I used SIESTA with PBE to calculate the volume per atom, density and minimum direct gap for 14 crystals of space group I4/mmm. The table gives the values I obtained. The column with the mean atomic mass only depends on the formula, so it is not a calculated result.

```
crystal,volume per atom (Å³),density (g/cm³),mean atomic mass (u),minimum direct gap (eV)
CaC2,16.3,2.18,21,2.3
Li2NiH4,8.3,2.18,11,0.7
K4I2O,36.0,2.81,61,1.3
RbAgO,25.8,4.50,70,1.4
Sc2GaN3,11.1,5.02,34,0.5
Mg2CdO3,11.4,5.09,35,2.2
Sc4InN5,11.9,5.09,36,0.2
BaO2,17.2,5.43,56,2.4
Sc2InN3,12.2,5.61,41,0.6
BaAg2S2,23.4,5.93,83,0.9
Li3TaO4,9.3,5.96,33,1.6
La2MgO4,13.9,6.26,52,2.7
Ba2HfO4,17.1,7.16,74,3.7
Hf2Pb3O7,15.3,9.85,91,2.1
```

At the top of the range for volume per atom is K4I2O with 36.0 Å³, and at the bottom is Li2NiH4 with 8.3 Å³. As far as I can see, the volume per atom tends to be larger where the mean atomic mass is higher, with some exceptions. An example that breaks the pattern is Sc4InN5 compared with CaC2. Its mean atomic mass (36 u) is higher than that of CaC2 (21 u), and still its volume per atom (11.9 Å³) is smaller than the 16.3 Å³ of CaC2.